## Calculated density of states near the Fermi level, density, lattice parameter c and mean nearest-neighbour distance of crystals of the NiAs type

The density of states near the Fermi level, density, lattice parameter c and mean nearest-neighbour distance of 6 crystals of the NiAs type are listed in the table below. All values were calculated with rVV10 in VASP.

```
crystal,DOS within 0.2 eV of the Fermi level (states/eV per atom),density (g/cm³),c (Å),mean nearest-neighbour distance (Å)
PdSn,0.54,8.77,5.67,2.792
CoSn,1.02,8.38,5.31,2.620
NbN,0.20,8.06,5.64,2.235
TiSn,0.65,6.04,6.74,2.841
GeSe,0.11,5.19,7.03,2.897
GeS,0.08,4.06,6.78,2.782
```

Values of the density of states near the Fermi level range from 0.08 states/eV per atom for GeS to 1.02 states/eV per atom for CoSn. Crystals with a larger lattice parameter c tend to have a lower density of states near the Fermi level. The tendency does not hold for TiSn and NbN. With a lattice parameter c of 6.74 Å, TiSn exceeds NbN (5.64 Å), but its density of states near the Fermi level, 0.65 states/eV per atom, is higher than that of NbN, 0.20 states/eV per atom. For the remaining crystals the mean density of states near the Fermi level is 0.13 states/eV per atom, whereas for the 3 crystals that contain tin it is 0.74 states/eV per atom.